The densities of states near the Fermi level of crystals with the rutile structure

For 11 crystals with the rutile structure, the densities of states near the Fermi level were calculated with PBE, using CP2K, and are listed in the table. All structures had already been relaxed with PBEsol. The calculations here used those structures. The mean atomic mass is listed for reference. It was not computed. It is fixed by the formula.

```json
[
  {"crystal": "Hf2N", "mean atomic mass (u)": 124, "DOS within 0.2 eV of the Fermi level (states/eV per atom)": 0.42},
  {"crystal": "OsSe2", "mean atomic mass (u)": 116, "DOS within 0.2 eV of the Fermi level (states/eV per atom)": 0.33},
  {"crystal": "OsS2", "mean atomic mass (u)": 85, "DOS within 0.2 eV of the Fermi level (states/eV per atom)": 0.27},
  {"crystal": "PtO2", "mean atomic mass (u)": 76, "DOS within 0.2 eV of the Fermi level (states/eV per atom)": 0.47},
  {"crystal": "OsO2", "mean atomic mass (u)": 74, "DOS within 0.2 eV of the Fermi level (states/eV per atom)": 0.47},
  {"crystal": "TaO2", "mean atomic mass (u)": 71, "DOS within 0.2 eV of the Fermi level (states/eV per atom)": 0.39},
  {"crystal": "Zr2N", "mean atomic mass (u)": 65, "DOS within 0.2 eV of the Fermi level (states/eV per atom)": 0.53},
  {"crystal": "RuO2", "mean atomic mass (u)": 44, "DOS within 0.2 eV of the Fermi level (states/eV per atom)": 0.56},
  {"crystal": "MoO2", "mean atomic mass (u)": 43, "DOS within 0.2 eV of the Fermi level (states/eV per atom)": 1.15},
  {"crystal": "NbO2", "mean atomic mass (u)": 42, "DOS within 0.2 eV of the Fermi level (states/eV per atom)": 0.49},
  {"crystal": "Ti2N", "mean atomic mass (u)": 37, "DOS within 0.2 eV of the Fermi level (states/eV per atom)": 0.47}
]
```

A rough rule holds in this set. A higher mean atomic mass tends to come with a lower density of states near the Fermi level. Treat it as a tendency only. Here is a case that breaks the rule. Zr2N has a mean atomic mass of 65 u, Ti2N one of 37 u. So the mean atomic mass is higher for Zr2N. Its density of states near the Fermi level is 0.53 states/eV per atom, though, and that is higher than 0.47 states/eV per atom for Ti2N.